The table below lists the mean nearest-neighbour distance, density and elastic constant C11 of 9 crystals that contain oxygen. All values were calculated with MACE-MPA-0 in MACE.

| crystal | structure | mean nearest-neighbour distance (Å) | density (g/cm³) | C11 (GPa) |
|---|---|---|---|---|
| SrFe2SnO6 | P4/mmm | 2.1174 | 5.7 | 230.42 |
| Mg2ZnCdO4 | R-3m | 2.1733 | 5.6 | 247.18 |
| Cd4SiSnO8 | I-4 | 1.9347 | 5.6 | 83.68 |
| SrNbO3 | cubic perovskite | 2.2083 | 5.6 | 337.71 |
| Al2CuAgO4 | P-6m2 | 1.9362 | 5.5 | 278.95 |
| Y2CuAgO4 | P-6m2 | 2.0453 | 5.2 | 159.91 |
| NaSr2ClO6 | Fm-3m | 1.9555 | 4.5 | 48.82 |
| Ca2LiInO4 | P4/mmm | 2.1526 | 4.0 | 237.43 |
| Si3SnO8 | P-4 | 1.6602 | 2.7 | 69.57 |

The highest elastic constant C11 in the table was found for SrNbO3, at 337.71 GPa, while the lowest elastic constant C11 was that of NaSr2ClO6, at 48.82 GPa. When the crystals were compared, those with a higher elastic constant C11 mostly also had a larger mean nearest-neighbour distance. This did not hold for Al2CuAgO4 and SrFe2SnO6. The elastic constant C11 of Al2CuAgO4 was higher, 278.95 GPa against 230.42 GPa, yet its mean nearest-neighbour distance was smaller, 1.9362 Å against 2.1174 Å. The 3 crystals that contain tin had a mean elastic constant C11 of 127.89 GPa, while the mean for the remaining crystals was 218.33 GPa.